We calculated the ionisation energy, electron affinity and surface energy of 10 films with (11-20) faces with PBEsol, using VASP 6.6.1, and list them in the table.

| crystal | crystal structure | film | ionisation energy (eV) | electron affinity (eV) | surface energy (J/m²) |
|---|---|---|---|---|---|
| HfSiC2(11-20) | R3m | 11.5 Å | 3.64 | 3.172 | 1.484 |
| CaZrNi2Sb2(11-20) | R3m | 8.7 Å | 3.77 | 3.639 | 1.409 |
| ZnTe(11-20) | P6_422 | 7.8 Å | 4.39 | 3.810 | 0.580 |
| CdSiCS(11-20) | P3m1 | 6.7 Å | 4.88 | 3.887 | 0.567 |
| GeSe(11-20) | R3m | 3.9 Å | 4.88 | 4.061 | 0.268 |
| GaCuS2(11-20) | P3m1 | 7.5 Å | 5.24 | 4.183 | 0.305 |
| Al4InAs3P2(11-20) | R3m | 6.0 Å | 5.40 | 5.056 | 0.818 |
| Cd2PCl(11-20) | P3m1 | 6.5 Å | 5.43 | 4.260 | 0.265 |
| CdHgS2(11-20) | P3m1 | 6.2 Å | 5.94 | 4.274 | 0.318 |
| Zn3Hg2S5(11-20) | R3m | 5.9 Å | 5.96 | 4.239 | 0.350 |

- Of the crystals in the table, Zn3Hg2S5(11-20) has the highest ionisation energy, at 5.96 eV, while HfSiC2(11-20) has the lowest, at 3.64 eV.
- Crystals with a higher ionisation energy tend to have a larger electron affinity as well.
- Zn3Hg2S5(11-20) and Al4InAs3P2(11-20) provide a counterexample. The ionisation energy of Zn3Hg2S5(11-20) is higher (5.96 eV against 5.40 eV), but the electron affinity of Zn3Hg2S5(11-20) is smaller (4.239 eV against 5.056 eV).
- Among the crystals, 4 contain sulfur. Their ionisation energy averages 5.50 eV, while that of the others averages 4.58 eV.